**Mean nearest-neighbour distance, work function and density of states near the Fermi level of films with (100) faces that contain antimony**

The following table gives the mean nearest-neighbour distance, work function and density of states near the Fermi level of 7 films with (100) faces that contain antimony, as calculated with PBEsol in VASP.

| crystal | crystal structure | film | mean nearest-neighbour distance (Å) | work function (eV) | DOS within 0.2 eV of the Fermi level (states/eV per atom) |
|---|---|---|---|---|---|
| LaInRh2Sb(100) | I4mm | 6.6 Å | 2.62 | 3.59 | 0.506 |
| In3SbAs2(100) | – | 8 Å, As at the surface | 2.93 | 4.32 | 0.500 |
| In5Sb3P2(100) | – | 14 Å, P at the surface | 2.82 | 4.35 | 0.495 |
| In5Bi2Sb3(100) | – | 14 Å, Bi at the surface | 3.01 | 4.25 | 0.448 |
| Ga2InSb2As(100) | I-4m2 | 11.0 Å | 2.81 | 4.46 | 0.389 |
| Ag3Sb(100) | Pmmn | 7.2 Å | 2.88 | 4.62 | 0.372 |
| Na3Zn5In2Sb5(100) | – | 11 Å, In at the surface | 2.82 | 4.35 | 0.223 |

Of the crystals in the table, Ag3Sb(100) had the largest work function, at 4.62 eV, and LaInRh2Sb(100) the smallest, at 3.59 eV. Crystals with a larger work function generally had a lower density of states near the Fermi level. An exception to this tendency was Ga2InSb2As(100): its work function was larger than that of Na3Zn5In2Sb5(100) (4.46 eV against 4.35 eV), yet its density of states near the Fermi level was higher (0.389 states/eV per atom against 0.223 states/eV per atom). Although the work function of In3SbAs2(100), 4.32 eV, was close to that of Na3Zn5In2Sb5(100), 4.35 eV, their density of states near the Fermi level differed markedly, at 0.500 states/eV per atom and 0.223 states/eV per atom.